This screening covers 9 crystals that contain cadmium. For each crystal, the bulk modulus, formation energy and mean nearest-neighbour distance were computed at the PBEsol level using VASP 6.6.1.

| crystal | structure | bulk modulus (GPa) | formation energy (eV/atom) | mean nearest-neighbour distance (Å) |
|---|---|---|---|---|
| Cd3N | P-6m2 | 72.40 | 0.499 | 2.520 |
| Zn2CdHgTe4 | P-42m | 45.91 | -0.319 | 2.685 |
| Cd2Hg2Se3S | Pm | 53.37 | -0.378 | 2.594 |
| MgCdHgTe3 | Imm2 | 39.66 | -0.438 | 2.800 |
| Zn2Cd2SeS3 | Fmm2 | 66.43 | -0.672 | 2.397 |
| ZnCd3O4 | P-43m | 114.50 | -1.118 | 2.062 |
| Mg2ZnCdO4 | P-4m2 | 122.50 | -1.963 | 2.004 |
| CdSiO3 | R-3c | 243.25 | -2.003 | 1.901 |
| CdAl2O4 | spinel | 187.41 | -2.541 | 1.968 |

In this table, the mean nearest-neighbour distance mostly falls as the bulk modulus rises. A few crystals may depart from this. Cd3N and Zn2Cd2SeS3 run against this trend. Cd3N has the higher bulk modulus (72.40 GPa against 66.43 GPa). Yet its mean nearest-neighbour distance is larger, at 2.520 Å against 2.397 Å. Of all crystals listed, CdSiO3 has the highest bulk modulus (243.25 GPa). MgCdHgTe3 has the lowest bulk modulus (39.66 GPa). Averaged over the 4 crystals that contain oxygen, the bulk modulus is 166.91 GPa. Averaged over the rest, it is 55.55 GPa.